## Computed maximum gap near the Fermi level and maximum shift of a host atom of point defects in crystals that contain oxygen

The table lists the maximum gap near the Fermi level and maximum shift of a host atom of 11 point defects in crystals that contain oxygen, which we calculate with r2SCAN in the unnamed plane-wave code.

| crystal | crystal structure | defect | max. gap near the Fermi level (eV) | max. shift of a host atom (Å) |
|---|---|---|---|---|
| Y3Sc2Al3O12 | Ia-3d | Sc-on-Y antisite, cell of 80 atoms | 4.61 | 0.10 |
| KLaHf2O6 | I-42m | La-on-Hf antisite, cell of 40 atoms | 4.44 | 0.27 |
| Al3GaO6 | Cm | O vacancy (site 5 of 6), cell of 39 atoms | 3.08 | 0.19 |
| SnSiO4 | Cmmm | Si-on-Sn antisite, −1% biaxial strain in the (001) plane, cell of 24 atoms | 2.99 | 0.22 |
| TaNbAl2O8 | Cm | O vacancy (site 4 of 8), cell of 35 atoms | 2.80 | 0.12 |
| LaYTa2O8 | C2 | La interstitial, cell of 25 atoms | 2.80 | 0.44 |
| Ga3InO6 | Cm | In-on-Ga antisite (site 2 of 3), cell of 30 atoms | 2.53 | 0.18 |
| YNbO4 | P2/c | Y vacancy, cell of 23 atoms | 2.47 | 0.30 |
| Mg2Zn3CdO6 | P3m1 | Zn-on-Cd antisite, cell of 48 atoms | 2.08 | 0.11 |
| Mg2Zn3O5 | R3m | O vacancy (site 4 of 5), cell of 29 atoms | 1.61 | 0.18 |
| Ti2AlCuO6 | R3 | Li interstitial, cell of 41 atoms | 0.75 | 0.37 |

The table places the La interstitial in LaYTa2O8 at the top in maximum shift of a host atom, with 0.44 Å, and the Sc-on-Y antisite in Y3Sc2Al3O12 at the bottom, with 0.10 Å. The maximum shift of a host atom does not follow the maximum gap near the Fermi level in any clear way here.